## Maximum gap near the Fermi level and maximum atomic spin moment of point defects in crystals that contain tin, calculated

Calculated values of maximum gap near the Fermi level and maximum atomic spin moment follow for 10 point defects in crystals that contain tin. Method: LDA. Program: CP2K. Structures were not relaxed in these runs. They had been relaxed earlier with r2SCAN.

| crystal | crystal structure | defect | max. gap near the Fermi level (eV) | max. spin moment of an atom (μB) |
|---|---|---|---|---|
| SiGe2Sn3N8 | Pm | 16.7% V | 1.18 | 0.9 |
| Zr3Sn3N8 | R-3m | Zr vacancy (6-fold site), cell of 27 atoms | 1.57 | 0.6 |
| ZnSnO3 | R32 | Sn vacancy, cell of 39 atoms | 1.46 | 0.0 |
| Cu2ZnSnS4 | Pmn2_1 | Cl-doped, cell of 32 atoms | 0.56 | 0.3 |
| Si2Ge3SnN8 | Pm | Ge vacancy (site 3 of 3), cell of 27 atoms | 1.54 | 1.0 |
| GeSnSeS3 | P1 | Br-doped, cell of 36 atoms | 0.67 | 0.4 |
| Ti2SnPb3O9 | P4mm | Ti vacancy (site 2 of 2), cell of 29 atoms | 1.59 | 0.0 |
| Zn2Sn3O8 | P6_3mc | Zn vacancy (4-fold site), cell of 25 atoms | 1.27 | 0.5 |
| GeSnO4 | P2/c | Sn vacancy, cell of 23 atoms | 1.13 | 0.7 |
| Si2SnN4 | Pm | Sb-doped, cell of 28 atoms | 0.76 | 0.4 |

The Zr vacancy in Zr3Sn3N8 and the Ti vacancy in Ti2SnPb3O9 have nearly the same maximum gap near the Fermi level (1.57 eV and 1.59 eV). Their maximum atomic spin moment differs clearly: 0.6 μB against 0.0 μB. In this table the maximum gap near the Fermi level and the maximum atomic spin moment show no clear relation. Mean maximum atomic spin moment: 0.8 μB for the 4 crystals that contain germanium, 0.3 μB for the rest.